We calculated the lattice parameter c, mean nearest-neighbour distance and c-axis thermal expansion coefficient at 300 K of 8 crystals of space group R-3m. The method was r2SCAN, and the program was VASP.

| crystal | c (Å) | mean nearest-neighbour distance (Å) | c-axis thermal expansion coefficient at 300 K (×10⁻⁶/K) |
|---|---|---|---|
| ScInTe2 | 23.869 | 3.061 | 44.0 |
| Ir | 20.031 | 2.712 | 7.1 |
| Rh | 19.768 | 2.681 | 8.5 |
| GaSb | 21.366 | 2.567 | 6.5 |
| CaHgO2 | 18.817 | 2.081 | 2.3 |
| MgHgO2 | 18.121 | 2.025 | 3.9 |
| CoPtO2 | 17.843 | 1.924 | 3.4 |
| CoPdO2 | 17.764 | 1.922 | 3.8 |

Crystals with a larger mean nearest-neighbour distance tend to have a larger c-axis thermal expansion coefficient at 300 K. The trend is not strict. The trend does not hold for CaHgO2 and CoPdO2. CaHgO2 has a larger mean nearest-neighbour distance than CoPdO2 (2.081 Å and 1.922 Å). Its c-axis thermal expansion coefficient at 300 K of 2.3 ×10⁻⁶/K is still smaller than the 3.8 ×10⁻⁶/K of CoPdO2. Of all crystals listed, ScInTe2 has the largest c-axis thermal expansion coefficient at 300 K (44.0 ×10⁻⁶/K). CaHgO2 has the smallest c-axis thermal expansion coefficient at 300 K (2.3 ×10⁻⁶/K). The mean c-axis thermal expansion coefficient at 300 K is 3.3 ×10⁻⁶/K for the 4 crystals that contain oxygen. It is 16.5 ×10⁻⁶/K for all other crystals listed.